## Calculated mean nearest-neighbour distance and density of crystals that contain phosphorus

For 7 crystals that contain phosphorus, mean nearest-neighbour distance and density were calculated with PET-OMat-S using UPET. The results are given below. Unlike the other columns, the mean atomic mass does not come from the calculations but from the formula.

| crystal | mean nearest-neighbour distance (Å) | mean atomic mass (u) | density (g/cm³) |
|---|---|---|---|
| Ga2In2AsP3 (Cm) | 2.4498 | 67.12 | 4.6 |
| Ga7P5N2 (R3m) | 2.2111 | 47.92 | 4.4 |
| NbMnP (Pnma) | 2.3960 | 59.61 | 7.5 |
| AlGaBiP (Pm) | 2.4875 | 84.16 | 5.2 |
| Al2Ga2SbAs2P (Fmm2) | 2.4537 | 62.00 | 4.2 |
| GaB2PN2 (I-4m2) | 1.7850 | 25.06 | 4.3 |
| Hf3P2 (Pnma) | 2.6235 | 119.48 | 11.0 |

Crystals with a larger mean nearest-neighbour distance tend to have a higher mean atomic mass as well. Compared with Ga2In2AsP3, Al2Ga2SbAs2P has a larger mean nearest-neighbour distance (2.4537 Å against 2.4498 Å) but a lower mean atomic mass (62.00 u against 67.12 u), contrary to the tendency. Hf3P2 has the largest mean nearest-neighbour distance, at 2.6235 Å. GaB2PN2 has the smallest, at 1.7850 Å.